### Table of substitution energy and change in volume per atom for point defects in crystals that contain iridium

Below are 19 point defects in crystals that contain iridium with their substitution energy and change in volume per atom. All values were calculated with r2SCAN using VASP.

| crystal | crystal structure | defect | substitution energy (eV) | change in volume (%) |
|---|---|---|---|---|
| IrRu5 | R32 | Co-doped, cell of 24 atoms | 0.906 | -1.117 |
| YIr2Si2 | P4/nmm | Hf-doped, cell of 30 atoms | 1.188 | -1.048 |
| Al4RhIr | P4/mmm | Ni-doped, cell of 24 atoms | 1.074 | -0.976 |
| IrO2 | P4_2/mnm | H-doped, cell of 24 atoms | 2.874 | -0.896 |
| YIr2 | cubic Laves | Sc-doped, cell of 24 atoms | 0.258 | -0.818 |
| HfIr3 | Cu3Au type | Ti-doped, cell of 32 atoms | 0.483 | -0.761 |
| Ta2NbIr | Heusler | Ti-doped, cell of 32 atoms | 0.339 | -0.341 |
| Zr2PtIr3Si4 | P-4m2 | Hf-doped, cell of 30 atoms | 0.453 | -0.213 |
| InIr3 | Cu3Au type | Cd-doped, cell of 32 atoms | 0.904 | -0.102 |
| TaAl4Ir5 | P4/mmm | Nb-doped, cell of 40 atoms | 0.006 | 0.017 |
| NbIr | P4/mmm | Ta-doped, cell of 32 atoms | -0.142 | 0.048 |
| Be2AlGaIr4 | R-3m | Ge-doped, cell of 32 atoms | 1.318 | 0.205 |
| Cr3Ir | Pm-3n | Pt-doped, cell of 32 atoms | 0.290 | 0.225 |
| LiBeCuIr | F-43m | Zn-doped, cell of 32 atoms | -0.316 | 0.733 |
| TiIr3 | Cu3Au type | Zr-doped, cell of 32 atoms | 0.032 | 1.057 |
| IrSn2 | fluorite | Bi-doped, cell of 24 atoms | 0.642 | 1.407 |
| CoIrSi4 | P4/mmm | Au-doped, cell of 24 atoms | 2.042 | 1.740 |
| Ir2P | antifluorite | Te-doped, cell of 24 atoms | 3.086 | 3.436 |
| BaIr2B2 | I4/mmm | Cl-doped, cell of 25 atoms | -0.233 | 4.267 |

The substitution energy ranges from -0.316 eV for Zn-doped LiBeCuIr up to 3.086 eV for Te-doped Ir2P. Sorting by substitution energy doesn't bring the change in volume per atom into any clear order here. All defects here are neutral. Their energies refer to atoms exchanged with the pure elements.